## Crystals that contain tin: calculated densities of states near the Fermi level

The table gives the densities of states near the Fermi level calculated for 6 crystals that contain tin. The calculations were performed with PySCF 2.15.1 at the PBE level. Prior to these calculations, all structures were relaxed at the PBE+D3(BJ) level. Unlike the other columns, the mean atomic mass is determined by the composition alone and was not calculated.

```
crystal	structure	mean atomic mass (u)	DOS within 0.2 eV of the Fermi level (states/eV per atom)
PtSn2	I4/mmm	144	0.52
VSnSe4	P3m1	81	0.44
TaSnSe2S2	Pm	87	0.41
PtSnTe4	P2/m	137	0.36
MoSnSe2S2	Pm	73	0.36
ZnSnN2	P-6m2	53	0.27
```

On the whole, crystals with a higher density of states near the Fermi level are found to have a higher mean atomic mass. A deviation is observed for VSnSe4 compared with PtSnTe4. Its density of states near the Fermi level is higher (0.44 states/eV per atom against 0.36 states/eV per atom), but its mean atomic mass (81 u) is lower than that of PtSnTe4 (137 u). Of all entries, PtSn2 shows the highest density of states near the Fermi level (0.52 states/eV per atom) and ZnSnN2 the lowest (0.27 states/eV per atom).